# Table of maximum gap near the Fermi level, change in volume per atom and distance to the site's neighbours for point defects in crystals that contain indium

Calculated maximum gap near the Fermi level, change in volume per atom and distance to the site's neighbours for 10 point defects in crystals that contain indium. Method: PBEsol. Code: unnamed code.

```
crystal,crystal structure,defect,max. gap near the Fermi level (eV),change in volume (%),mean distance to neighbours (Å)
InCuO2,R-3m,"Se-doped, cell of 28 atoms",0.395,4.726,2.11
In2S3,R-3c,"I-doped, cell of 30 atoms",0.260,4.318,3.11
ScInN2,C2/m,"S-doped, cell of 32 atoms",1.398,3.546,2.49
ZnInAsTe,R3m,"Br-doped, cell of 28 atoms",0.218,1.226,2.82
Al4GaInN6,Cm,"C-doped, cell of 48 atoms",2.001,0.712,1.99
Al3Ga2InAs3P3,Cm,"Si-doped, cell of 36 atoms",1.202,0.554,2.43
AlIn5AsP5,P3m1,"Ga-doped, cell of 48 atoms",0.395,0.009,2.45
Ga3InO6,Cm,11.1% Si,1.562,-0.982,1.84
InBiO3,R3c,"Ga-doped, cell of 40 atoms",2.978,-1.766,2.05
In2CdO4,spinel,25% Mg,1.354,-3.612,2.12
```

The distance to the site's neighbours of I-doped In2S3 is the largest here, 3.11 Å. That of Ga3InO6 with 11.1% Si is the smallest, 1.84 Å. Most crystals here follow one pattern. The larger the maximum gap near the Fermi level, the smaller the distance to the site's neighbours. A few break it.

One case that does not fit: S-doped ScInN2 against Se-doped InCuO2. The maximum gap near the Fermi level of S-doped ScInN2 is larger (1.398 eV against 0.395 eV). Its distance to the site's neighbours is larger (2.49 Å against 2.11 Å). Ga-doped InBiO3 also goes against the trend when compared with Ga3InO6 with 11.1% Si. Its maximum gap near the Fermi level is larger (2.978 eV vs. 1.562 eV). Yet its distance to the site's neighbours is larger (2.05 Å vs. 1.84 Å). Split the table. The 4 crystals that contain oxygen have a mean distance to the site's neighbours of 2.03 Å. The remaining ones have 2.55 Å.